Below you'll find minimum direct gaps for 7 crystals of space group P4/nmm. These are calculated values. I used FLEUR MaX-R8.1 with PBEsol. Before these runs, the structures were relaxed with a different method, PBE. The mean atomic mass isn't a calculated result. It follows from the formula.

```json
[
  {"crystal": "CuBiSeO", "mean atomic mass (u)": 91.87, "minimum direct gap (eV)": 0.24},
  {"crystal": "WO3", "mean atomic mass (u)": 57.96, "minimum direct gap (eV)": 0.55},
  {"crystal": "NaMgSb", "mean atomic mass (u)": 56.35, "minimum direct gap (eV)": 1.08},
  {"crystal": "InAlN2", "mean atomic mass (u)": 42.45, "minimum direct gap (eV)": 1.58},
  {"crystal": "BaHCl", "mean atomic mass (u)": 57.93, "minimum direct gap (eV)": 3.31},
  {"crystal": "ScClO", "mean atomic mass (u)": 32.13, "minimum direct gap (eV)": 4.14},
  {"crystal": "SrClF", "mean atomic mass (u)": 47.36, "minimum direct gap (eV)": 5.75}
]
```

Crystals with a larger minimum direct gap mostly have a lower mean atomic mass. It's a tendency, not a rule. BaHCl and NaMgSb go against this. BaHCl has the larger minimum direct gap of the two (3.31 eV against 1.08 eV), but its mean atomic mass is higher: 57.93 u against 56.35 u.

The largest minimum direct gap in the table belongs to SrClF (5.75 eV). The smallest belongs to CuBiSeO (0.24 eV). The 3 crystals that contain chlorine have a mean minimum direct gap of 4.40 eV. The others average 0.86 eV.